Surface energy and mean nearest-neighbour distance of films that contain vanadium

For 11 films that contain vanadium, PET-OMAD-S calculations in UPET 0.3.1 yield the surface energy and mean nearest-neighbour distance shown in the table.

```
crystal        crystal structure   film  surface energy (J/m²)  mean nearest-neighbour distance (Å)
VWC(100)                  Pmn2_1  7.4 Å                  3.645                               2.0006
V2SiC(11-20)                R-3m  5.7 Å                  2.740                               2.0857
HfVN2(11-20)               P-6m2  7.4 Å                  2.396                               2.0192
V2O5(100)                   Pmmn  5.3 Å                  0.309                               1.6657
VPt2(001)                   Immm  8.4 Å                  2.316                               2.6496
MgV2O6(010)                 C2/m  3.5 Å                  0.408                               1.7188
ScVNO(11-20)                 R3m  7.5 Å                  2.047                               1.9825
V2In(110)                 I4/mmm  6.7 Å                  1.793                               2.4876
VO2(100)                P4_2/mnm  6.9 Å                  0.741                               1.8087
Nb3VC2(11-20)               P3m1  6.2 Å                  3.101                               2.0537
TaVO5(010)                P2_1/m  5.6 Å                  0.564                               1.7714
```

A larger mean nearest-neighbour distance usually goes with a higher surface energy in this set. The trend fails for VPt2(001) against VWC(100): VPt2(001) leads in mean nearest-neighbour distance (2.6496 Å against 2.0006 Å), but its surface energy is lower (2.316 J/m² against 3.645 J/m²).

With a mean nearest-neighbour distance of 2.0006 Å for VWC(100) and 1.9825 Å for ScVNO(11-20), the two match closely, yet their surface energies differ clearly: 3.645 J/m² against 2.047 J/m². At 2.6496 Å, the mean nearest-neighbour distance of VPt2(001) is the largest in the set. V2O5(100) has the smallest, 1.6657 Å.